Point defects in crystals that contain indium and their calculated distance to the site's neighbours and change in volume per atom

For 11 point defects in crystals that contain indium, we calculated the distance to the site's neighbours and change in volume per atom with SevenNet-0, using SevenNet, and collect the results in the following table.

| crystal | crystal structure | defect | mean distance to neighbours (Å) | change in volume (%) |
|---|---|---|---|---|
| In2O3 | R-3c | Ga-doped, cell of 30 atoms | 2.08 | -2.1 |
| In3Sb2As | Imm2 | Si-doped, +2.25% biaxial strain in the (001) plane, cell of 30 atoms | 2.64 | -1.3 |
| InCuSe2 | I-42d | S-doped, cell of 32 atoms | 2.43 | -1.0 |
| In5BiSb4 | Imm2 | 12.5% Se | 2.83 | -0.7 |
| AlIn2Sb2As | P3m1 | Zn-doped, cell of 24 atoms | 2.66 | -0.4 |
| GaInN2 | Cm | Ge-doped, cell of 36 atoms | 1.91 | -0.4 |
| Al5In3Sb8 | Pm | Te-doped, cell of 32 atoms | 2.81 | 0.5 |
| GaInO3 | R-3 | N-doped, cell of 40 atoms | 2.10 | 0.7 |
| AlIn2SbAs2 | P3m1 | Ge-doped, cell of 24 atoms | 2.72 | 1.2 |
| InAlN2 | P3m1 | 16.7% C | 2.15 | 1.3 |
| InN | rock salt | 12.5% Si | 2.55 | 10.4 |

- The change in volume per atom ranges from -2.1 % for Ga-doped In2O3 to 10.4 % for InN with 12.5% Si.
- We find no clear connection between the distance to the site's neighbours and the change in volume per atom for these crystals.
- For the 3 crystals that contain nitrogen, the mean change in volume per atom comes to 3.8 %. The other crystals give a mean of -0.4 %.